The table lists the mean nearest-neighbour distance, lattice parameter c and lattice parameter b of 6 crystals of space group Fmm2 that contain tin. All values were calculated with LDA in VASP. The calculations do not establish that each crystal can be made. Some of the crystals exist only on paper.

| crystal | mean nearest-neighbour distance (Å) | c (Å) | b (Å) |
|---|---|---|---|
| Li6Zn2Pt6GeSn | 2.5715 | 9.440 | 11.034 |
| Li6Zn2Pd6GeSn | 2.5622 | 9.359 | 11.067 |
| Li6Zn2Ir6GeSn | 2.5450 | 9.317 | 10.815 |
| Li6Zn2Ni6GeSn | 2.4482 | 8.748 | 10.297 |
| CoCu2SnSe4 | 2.3287 | 10.901 | 7.861 |
| FeCu2SnS4 | 2.2440 | 10.396 | 7.537 |

In this table, lattice parameter b and mean nearest-neighbour distance mostly rise together. A few crystals may depart from this. Li6Zn2Pd6GeSn and Li6Zn2Pt6GeSn run against this trend. Li6Zn2Pd6GeSn has the larger lattice parameter b (11.067 Å against 11.034 Å). Yet its mean nearest-neighbour distance is smaller, at 2.5622 Å against 2.5715 Å. Of all crystals listed, Li6Zn2Pt6GeSn has the largest mean nearest-neighbour distance (2.5715 Å). FeCu2SnS4 has the smallest mean nearest-neighbour distance (2.2440 Å). The mean nearest-neighbour distance grows steadily along Li6Zn2Ni6GeSn 2.4482 Å, Li6Zn2Pd6GeSn 2.5622 Å, Li6Zn2Pt6GeSn 2.5715 Å. Only one element changes, moving down a single group.